Crystals of space group Cm: calculated mean nearest-neighbour distances

The table lists the mean nearest-neighbour distances of 11 crystals of space group Cm, which we calculate with PET-MAD-S 1.6+D3(BJ) in UPET. We add the mean atomic mass from the formula. It is not a result of the calculations.

```
crystal      mean atomic mass (u)  mean nearest-neighbour distance (Å)
AlGaIn2N4                      48                                1.968
W3MoS6O2                       73                                2.231
Al2In2BAs5                     67                                2.339
Mo4SeS7                        57                                2.413
TiSn3Se2S6                     63                                2.522
W4Te3Se5                      126                                2.579
Sn4Se3S5                       73                                2.608
SnPI                           92                                2.696
Ga2In3Sb5                     109                                2.710
Cd3Hg3Te5Se                   138                                2.764
Sb4Te3Se2S                    106                                2.879
```

The mean nearest-neighbour distance ranges from 1.968 Å for AlGaIn2N4 to 2.879 Å for Sb4Te3Se2S. We see mean atomic mass and mean nearest-neighbour distance move together in most rows: a crystal with a higher mean atomic mass usually has a larger mean nearest-neighbour distance. The tendency does not hold for W3MoS6O2 and TiSn3Se2S6. Although W3MoS6O2 has the higher mean atomic mass of the two, 73 u against 63 u, its mean nearest-neighbour distance of 2.231 Å is smaller than the 2.522 Å of TiSn3Se2S6. These calculations leave open whether every crystal here can be made. Some of them exist only on paper.